Band gap and formation energy of crystals of space group C2/m that contain silicon

Each row of the table is one of 13 crystals of space group C2/m that contain silicon, and the columns give the band gap and formation energy. These values were obtained by calculation with PBEsol in SIESTA.

| crystal | band gap (eV) | formation energy (eV/atom) |
|---|---|---|
| Lu2Si2O7 | 4.6 | −3.2790 |
| CdSiO3 | 1.6 | −1.9685 |
| Ga2In2SiO8 | 1.5 | −1.9374 |
| ZrSi4GeN8 | 1.1 | −0.9886 |
| NiRuSi4 | 0.0 | −0.4274 |
| NbW3Si8 | 0.0 | −0.4842 |
| TiTaSi4 | 0.0 | −0.5272 |
| WMoSi4 | 0.0 | −0.5302 |
| Ti2SiGe | 0.0 | −0.5821 |
| CoNiSi4 | 0.0 | −0.5211 |
| MoSiGe | 0.0 | −0.3821 |
| W3MoSi8 | 0.0 | −0.4845 |
| SrHfNi4Si4 | 0.0 | −0.6841 |

For formation energy, the table runs from −3.2790 eV/atom for Lu2Si2O7 up to −0.3821 eV/atom for MoSiGe. As a rough rule, crystals with a larger band gap tend to have a lower formation energy. If we take only the crystals that contain oxygen, there are 3 of them, and their mean formation energy is −2.3950 eV/atom. The remaining ones come to −0.5612 eV/atom.